### Band gaps of crystals that contain bismuth

Below are band gaps for 8 crystals that contain bismuth. The values come from PBEsol calculations run in the unnamed code. The mean atomic mass is not a calculated result. It follows from the formula.

```
crystal   structure  band gap (eV)  mean atomic mass (u)
BiBr3          C2/m            2.8                 112.2
BiVO4      I4_1/amd            2.5                  54.0
Bi2S3          Pnma            1.3                 102.8
Bi2Te2S         R3m            0.6                 141.0
Li3LaBi2      P-3m1            0.1                  96.3
Bi2Pt          Pa-3            0.0                 204.3
BiS       rock salt            0.0                 120.5
BiSe          P-3m1            0.0                 144.0
```

Sorting by mean atomic mass brings out an inverse trend. A higher mean atomic mass generally means a smaller band gap. BiBr3 and Li3LaBi2 go against this. BiBr3 has the higher mean atomic mass (112.2 u against 96.3 u), yet its band gap is larger: 2.8 eV against 0.1 eV.